Calculations with LDA in GPAW 26.7.0 yield the minimum direct gap and electron affinity for 10 films that contain chlorine. These values make up the table. A separate relaxation with PBE supplied the crystal structures.

```
crystal,crystal structure,film,minimum direct gap (eV),electron affinity (eV)
Cd2AsCl(11-20),P3m1,9.0 Å,0.6,4.760
InAuAsCl(100),Pmn2_1,8.1 Å,0.8,5.234
CuCl(11-20),wurtzite,3.8 Å,1.6,3.654
BiSeCl(010),Pnma,8.3 Å,2.0,4.202
Rb2TiCl6(111),Fm-3m,11.8 Å,2.2,4.775
Rb5H4Cl(001),I4/mmm,12.4 Å,2.5,1.256
RbLaCl4(11-20),R-3m,10.2 Å,3.9,3.204
KNaCl2(11-20),R-3m,8.5 Å,4.2,2.111
BaClF(100),P4/nmm,6.6 Å,4.7,1.499
BaCl2(111),fluorite,17.1 Å,5.1,2.319
```

On the whole, the crystals with the larger minimum direct gap are those with the smaller electron affinity. BaCl2(111) and Rb5H4Cl(001) form an exception. The minimum direct gap of BaCl2(111) (5.1 eV) is larger than that of Rb5H4Cl(001) (2.5 eV). Even so, the electron affinity of BaCl2(111) (2.319 eV) is larger than that of Rb5H4Cl(001) (1.256 eV). Of all crystals in the table, BaCl2(111) has the largest minimum direct gap, at 5.1 eV. The smallest minimum direct gap belongs to Cd2AsCl(11-20), at 0.6 eV.